## Crystals of space group Amm2 compared by formation energy and shear modulus

For 10 crystals of space group Amm2 we calculated formation energy and shear modulus with SevenNet-0+D3(BJ), using SevenNet 0.13.0, and collected the results in the table.

| crystal | formation energy (eV/atom) | shear modulus (GPa) |
|---|---|---|
| Sr2ZrTiO6 | -3.2749 | 45.07 |
| KLaTi2O6 | -3.1789 | 69.22 |
| HfTiPb2O6 | -2.5300 | 39.07 |
| ScTaPb2O6 | -2.4465 | 46.69 |
| Li8SiGeO8 | -2.2989 | 48.12 |
| KLaSn2O6 | -2.2605 | 75.66 |
| KScSn2O6 | -2.0707 | 56.37 |
| Ga4SiSnO10 | -1.9927 | 64.93 |
| Bi4BrCl3O4 | -1.4282 | 25.10 |
| GaCuS2 | -0.5677 | 18.81 |

The highest formation energy in the table belongs to GaCuS2, at -0.5677 eV/atom. At the other end is Sr2ZrTiO6, with -3.2749 eV/atom. Knowing the shear modulus of a crystal in this table tells little about its formation energy. The 3 crystals that contain titanium have a mean formation energy of -2.9946 eV/atom. The others average -1.8665 eV/atom.